Each row gives electron affinity, minimum direct gap and ionisation energy for one of 8 films that contain lead. The numbers were calculated with LDA, using Quantum ESPRESSO. The crystal structures were relaxed beforehand with PBEsol.

```
crystal         crystal structure                     film  electron affinity (eV)  minimum direct gap (eV)  ionisation energy (eV)
Sn2PbTe3(001)                   –  10 Å, Sn at the surface                    4.25                    0.297                    4.55
Pb2TeS(11-20)                P3m1                    8.6 Å                    4.14                    0.915                    4.71
PbTe(001)                       –  10 Å, Pb at the surface                    4.05                    0.701                    4.75
Pb3TeSeS(110)                I4mm                    9.3 Å                    4.04                    0.641                    4.66
PbS(001)                rock salt                    8.9 Å                    3.83                    0.834                    4.67
PbF2(111)                fluorite                    3.4 Å                    3.59                    4.271                    7.08
BaSn2PbS4(010)                  –  12 Å, Pb at the surface                    3.50                    1.728                    5.19
ZnPbS2(010)                    Cm                    3.7 Å                    3.32                    2.437                    5.76
```

Crystals with a higher ionisation energy mostly have a larger minimum direct gap as well. Compare PbTe(001) (ionisation energy 4.75 eV, minimum direct gap 0.701 eV) with Pb2TeS(11-20) (ionisation energy 4.71 eV, minimum direct gap 0.915 eV). Here the crystal with the higher ionisation energy has the smaller minimum direct gap. 4 crystals in the table contain tellurium. Their mean ionisation energy is 4.67 eV, compared with 5.67 eV for the remaining ones.